**Computed longitudinal speed of sound and product of resistivity and mean free path across crystals that contain gold**

Here we present longitudinal speed of sound and product of resistivity and mean free path for 13 crystals that contain gold, all calculated with PBEsol in the unnamed code.

| crystal | longitudinal speed of sound (km/s) | resistivity × mean free path (×10⁻¹⁶ Ω m²) |
|---|---|---|
| NbAu3 (P4/mmm) | 3.859 | 8.764 |
| In2AuPd2 (P3m1) | 3.771 | 10.999 |
| YAu (CsCl type) | 3.625 | 11.787 |
| Al3AuRu2 (P4/mmm) | 5.818 | 14.985 |
| YGaAu (P6_3/mmc) | 4.155 | 13.022 |
| AlGaAu (R-3m) | 4.025 | 10.055 |
| In2Cu2Au (P3m1) | 3.855 | 11.905 |
| InCuAu2 (I4/mmm) | 3.385 | 8.235 |
| MgAu (CsCl type) | 3.569 | 8.746 |
| AgAuPd2Sn (P3m1) | 3.715 | 10.536 |
| LuAu (CsCl type) | 3.333 | 11.330 |
| AuSnSb (Pmn2_1) | 3.415 | 16.595 |
| InAuSn (half-Heusler) | 3.137 | 12.570 |

- The product of resistivity and mean free path ranges from 8.235 ×10⁻¹⁶ Ω m² for InCuAu2 to 16.595 ×10⁻¹⁶ Ω m² for AuSnSb.
- Here the product of resistivity and mean free path and the longitudinal speed of sound appear largely unrelated.
- On average, the product of resistivity and mean free path is 13.234 ×10⁻¹⁶ Ω m² for the 3 crystals that contain tin and 10.983 ×10⁻¹⁶ Ω m² for the others.